The band gaps shown for these 10 crystals that contain oxygen come from LDA calculations run in GPAW. The crystal structures were relaxed with PBE beforehand. The column of mean atomic mass is taken from the formula of each crystal.

```json
[
  {"crystal": "LiGaTeO", "structure": "P3m1", "band gap (eV)": 0.00, "mean atomic mass (u)": 55.1},
  {"crystal": "HfGeO4", "structure": "Pnc2", "band gap (eV)": 2.90, "mean atomic mass (u)": 52.5},
  {"crystal": "HfTiO4", "structure": "I-4m2", "band gap (eV)": 2.17, "mean atomic mass (u)": 48.4},
  {"crystal": "WMoO6", "structure": "P4/mmm", "band gap (eV)": 0.00, "mean atomic mass (u)": 47.0},
  {"crystal": "ZrSn3O8", "structure": "P3m1", "band gap (eV)": 1.98, "mean atomic mass (u)": 47.9},
  {"crystal": "Sr2NbSbO6", "structure": "P4/mmm", "band gap (eV)": 0.00, "mean atomic mass (u)": 48.6},
  {"crystal": "ZrGeS3O", "structure": "Amm2", "band gap (eV)": 0.00, "mean atomic mass (u)": 46.0},
  {"crystal": "HfTiPb2O6", "structure": "I4/m", "band gap (eV)": 2.14, "mean atomic mass (u)": 73.7},
  {"crystal": "Si2SnO6", "structure": "C2", "band gap (eV)": 3.08, "mean atomic mass (u)": 30.1},
  {"crystal": "ZrHf2TiO8", "structure": "P-42m", "band gap (eV)": 3.30, "mean atomic mass (u)": 52.0}
]
```

In this table, the mean atomic mass and the band gap show no clear relation.